## Maximum zone-centre phonon frequency without LO shift and mean nearest-neighbour distance for a set of crystals of space group Pmma

Calculations with SevenNet-l3i5, performed in SevenNet, provide the maximum zone-centre phonon frequency without LO shift and mean nearest-neighbour distance of the 7 crystals of space group Pmma gathered in the following table.

```
crystal     max. phonon at Γ, no LO shift (cm⁻¹)  mean nearest-neighbour distance (Å)
NbCd                                      157.68                               2.8448
TiPd                                      197.27                               2.7445
Li2BiSbTe4                                205.94                               2.9690
Pt2SiGe                                   294.03                               2.5363
Li2BiSbO4                                 512.41                               2.1608
LaHfNO2                                   837.32                               2.1664
SnSiO4                                   1097.14                               1.7179
```

The highest maximum zone-centre phonon frequency without LO shift in the table belongs to SnSiO4 (1097.14 cm⁻¹), and the lowest to NbCd (157.68 cm⁻¹). The mean nearest-neighbour distance and the maximum zone-centre phonon frequency without LO shift broadly move in opposite directions: where the mean nearest-neighbour distance is larger, the maximum zone-centre phonon frequency without LO shift is usually lower. Not every pair follows this pattern. Although Li2BiSbTe4 has a larger mean nearest-neighbour distance than NbCd, 2.9690 Å versus 2.8448 Å, its maximum zone-centre phonon frequency without LO shift of 205.94 cm⁻¹ is higher than that of NbCd, which is 157.68 cm⁻¹. For the 3 entries that contain oxygen, the mean maximum zone-centre phonon frequency without LO shift comes to 815.62 cm⁻¹. The other entries average 213.73 cm⁻¹.